Calculated maximum atomic spin moment and ionisation energy (method MS2, code GPAW) are tabulated for 6 single layers. All calculations start from structures previously relaxed with PBEsol.

```
crystal  max. spin moment of an atom (μB)  ionisation energy (eV)
CuF2                                0.782                   7.771
CrCl3                               2.694                   7.276
CoBr2                               2.486                   6.115
CrSiTe3                             2.768                   5.110
CrGeTe3                             2.753                   5.026
CrSnTe3                             2.766                   4.962
```

Across the table, the maximum atomic spin moment largely falls as the ionisation energy rises. CrCl3 and CoBr2 do not follow this: CrCl3 has the higher ionisation energy (7.276 eV against 6.115 eV), but its maximum atomic spin moment is larger (2.694 μB against 2.486 μB). The 3 crystals that contain tellurium have a mean ionisation energy of 5.033 eV. For the others, the mean is 7.054 eV. CuF2 has the highest ionisation energy in the table (7.771 eV), and CrSnTe3 has the lowest ionisation energy (4.962 eV).